**Calculated formation energy and mean nearest-neighbour distance of crystals that contain bromine**

For 9 crystals that contain bromine, the table gives the formation energy and mean nearest-neighbour distance as we calculate them with MACE-MPA-0, using MACE.

```
crystal        structure  formation energy (eV/atom)  mean nearest-neighbour distance (Å)
In4Tl4IBr4Cl3       I4mm                     -0.8782                                 3.26
ThPbI2Br4             Cc                     -1.4731                                 2.93
In3BrO4           P4/mmm                     -1.3355                                 2.31
CsCaBr3         P6_3/mmc                     -2.1306                                 3.12
YBi2BrO4          P4/mmm                     -2.1579                                 2.43
NaZnHBr2            Pmmm                     -0.8525                                 2.44
CsIBr2              R-3m                     -1.1772                                 3.00
LaBr3             P6_3/m                     -2.2087                                 3.08
Tl2BrCl           P4/mmm                     -1.0197                                 3.43
```

The formation energy does not follow the mean nearest-neighbour distance in any clear way in this set. Of all entries, NaZnHBr2 shows the highest formation energy (-0.8525 eV/atom) and LaBr3 the lowest formation energy (-2.2087 eV/atom). A close match in mean nearest-neighbour distance (2.43 Å for YBi2BrO4, 2.44 Å for NaZnHBr2) does not carry over to the formation energy, which is -2.1579 eV/atom for YBi2BrO4 and -0.8525 eV/atom for NaZnHBr2.